# Sheets that contain selenium: calculated minimum direct gap, electron affinity and ionisation energy

I calculated the minimum direct gap, electron affinity and ionisation energy of 6 sheets that contain selenium with WC in PySCF and list the results in the table below. All structures were relaxed with PBE+D3(BJ) prior to the calculations reported here.

```
crystal,form,minimum direct gap (eV),electron affinity (eV),ionisation energy (eV)
WSe2,single layer,1.681,3.4,5.07
PtSnSe4,2 layers,0.899,4.6,5.26
MoSe2,single layer,1.571,3.8,5.37
HfSe2,2 layers,1.405,5.2,5.63
PtSe2,single layer,1.591,4.3,5.68
TiSe2,"turned 180°, Se over Ti",0.628,5.7,5.93
```

A larger electron affinity mostly goes along with a smaller minimum direct gap in this set. An exception: HfSe2 has a larger electron affinity than PtSnSe4 (5.2 eV against 4.6 eV), yet its minimum direct gap of 1.405 eV is larger than the 0.899 eV of PtSnSe4. In terms of electron affinity, TiSe2 (5.7 eV) and WSe2 (3.4 eV) mark the two ends of the set.